# Calculated minimum optical phonon frequency, mean nearest-neighbour distance and maximum zone-centre phonon frequency without LO shift for crystals of three elements

Listed are 11 crystals of three elements with their minimum optical phonon frequency, mean nearest-neighbour distance and maximum zone-centre phonon frequency without LO shift, as calculated in MACE with MACE-MPA-0. Mean atomic masses were taken from the formulas and were not a result of the calculations.

| crystal | structure | min. optical phonon at Γ (cm⁻¹) | mean nearest-neighbour distance (Å) | max. phonon at Γ, no LO shift (cm⁻¹) | mean atomic mass (u) |
|---|---|---|---|---|---|
| SrCd2Bi2 | P-3m1 | 32.57 | 3.088 | 101 | 146.08 |
| In4AuPt | R-3m | 45.10 | 2.805 | 132 | 141.89 |
| LaSbTe3 | P2_1/m | -31.70 | 2.939 | 153 | 128.69 |
| Cs5AuSb2 | R-3m | 23.12 | 3.438 | 162 | 138.13 |
| Co6PbSb | P4/mmm | 50.14 | 2.614 | 200 | 85.32 |
| Fe3Ni2Pt | Pmma | 78.03 | 2.542 | 250 | 80.00 |
| Ca3PbO | Pm-3m | 81.71 | 2.656 | 250 | 68.69 |
| TiTaRu2 | P4/mmm | 99.42 | 2.681 | 269 | 107.74 |
| FeMo3N4 | P2/m | 54.52 | 2.117 | 632 | 49.97 |
| Hf2Ge3O10 | C2/m | -246.69 | 1.930 | 756 | 48.99 |
| InPO4 | Cmmm | -36.41 | 1.786 | 795 | 34.96 |

In minimum optical phonon frequency, the table spanned -246.69 cm⁻¹ (Hf2Ge3O10) to 99.42 cm⁻¹ (TiTaRu2). In this set, mean atomic mass and minimum optical phonon frequency appeared unrelated. Where the table showed a negative phonon frequency, that frequency was in fact imaginary, and the structure was not stable in this form.